## Computed minimum direct gaps for a set of crystals of four elements

The following table holds the minimum direct gaps of 9 crystals of four elements. The values come from calculations in Quantum ESPRESSO with PBEsol. Before these calculations, all structures had been relaxed with PBE. The mean atomic mass is taken from the formula, not calculated.

| crystal | structure | minimum direct gap (eV) | mean atomic mass (u) |
|---|---|---|---|
| ZrHfGe2Se8 | P2 | 0.565 | 87 |
| NaLiNb2O6 | R3 | 3.242 | 31 |
| AlGaInP3 | Cm | 1.373 | 51 |
| CaZr2PbO6 | P4/mmm | 2.820 | 53 |
| MgAlGaO4 | R3m | 2.708 | 26 |
| BaSrTi2O6 | Cm | 2.615 | 42 |
| CsKPdBr4 | Pmmm | 1.259 | 85 |
| Sc3Al4InN8 | R-3m | 1.367 | 29 |
| Zn5PbSe3S3 | P3m1 | 1.188 | 72 |

As a tendency, the crystals with the larger minimum direct gaps have the lower mean atomic masses. The tendency does not hold for CaZr2PbO6 compared with Sc3Al4InN8. Although the minimum direct gap of CaZr2PbO6 is larger, at 2.820 eV against 1.367 eV, its mean atomic mass of 53 u is higher than the 29 u of Sc3Al4InN8. Likewise, NaLiNb2O6 has a larger minimum direct gap than MgAlGaO4 (3.242 eV against 2.708 eV) and still shows a higher mean atomic mass (31 u against 26 u). The mean minimum direct gap is 2.846 eV among the 4 crystals that contain oxygen and 1.150 eV among the others.

Whether each of these crystals can be made is not settled by such calculations, and some of them exist only on paper.